# Computed volume per atom, shear modulus, longitudinal speed of sound and transverse speed of sound of crystals of space group C2/m

For 8 crystals of space group C2/m we computed the volume per atom, shear modulus, longitudinal speed of sound and transverse speed of sound at the MACE-MPA-0 level in MACE 0.3.16. The results are given in the following table.

```
crystal,volume per atom (Å³),shear modulus (GPa),longitudinal speed of sound (km/s),transverse speed of sound (km/s)
Mg4SiGeO8,10.35,79,8.2,4.59
TiRu3O8,10.92,64,7.0,3.25
Co2Cu,11.30,70,5.4,2.81
Zr5WN6,11.87,109,6.9,3.59
Ta2NbAlCo8,12.41,86,5.7,2.84
ZnNi2Pt3,13.75,74,4.4,2.18
Fe3NiAg2Pt6,14.80,75,4.4,2.22
NbAs2,18.07,76,5.7,3.19
```

- For the transverse speed of sound, the range runs from 2.18 km/s for ZnNi2Pt3 up to 4.59 km/s for Mg4SiGeO8.
- There is a tendency for a higher transverse speed of sound to come with a higher longitudinal speed of sound, with some exceptions.
- For Zr5WN6 against TiRu3O8 it works the other way: the higher transverse speed of sound belongs to Zr5WN6 (3.59 km/s against 3.25 km/s), but the longitudinal speed of sound of Zr5WN6 is lower (6.9 km/s against 7.0 km/s).